**Computed mean nearest-neighbour distance and density of selected crystals that contain bismuth**

We calculated the mean nearest-neighbour distance and density of 16 crystals that contain bismuth with PBE+D3(BJ), using VASP 6.6.1. The table shows the results. The mean atomic mass is taken from the formula, so it is not an output of the calculations.

```
crystal	structure	mean nearest-neighbour distance (Å)	mean atomic mass (u)	density (g/cm³)
PdBi2	I4/mmm	2.9693	175	12.1
LiAg2Bi	Heusler	2.9441	108	9.1
Bi4Te3	C2/m	3.1004	174	8.5
Bi3Te2Se	P-3m1	3.0350	160	8.3
BiF3	Pnma	2.3913	66	8.2
BiP	R3m	2.7558	120	8.1
AlBiO3	P4mm	1.9366	57	8.0
AlPd3Bi2Cl2	I-4m2	2.6991	104	8.0
Bi4BrCl3O4	I4mm	2.5852	91	7.8
Bi4Te4SeS	C2/m	3.0310	146	7.8
Bi2S2O	P4/nmm	2.5080	100	7.7
AlBiO3	P3m1	2.0106	57	7.1
Bi2Sb4Te9	C2/m	3.0409	137	7.1
ScBiO3	Pmm2	2.1456	60	6.8
VBiP2Br2	P-6m2	2.6670	80	5.6
NaBiS2	I4_1/amd	2.8053	74	5.4
```

The largest mean nearest-neighbour distance belongs to Bi4Te3, at 3.1004 Å, while AlBiO3 (P4mm) has the smallest, at 1.9366 Å. As a tendency, the mean nearest-neighbour distance increases with the mean atomic mass, so crystals with a higher mean atomic mass mostly show a larger mean nearest-neighbour distance. PdBi2 goes against this tendency: its mean atomic mass is higher than that of Bi2Sb4Te9 (175 u against 137 u), yet its mean nearest-neighbour distance is smaller (2.9693 Å against 3.0409 Å).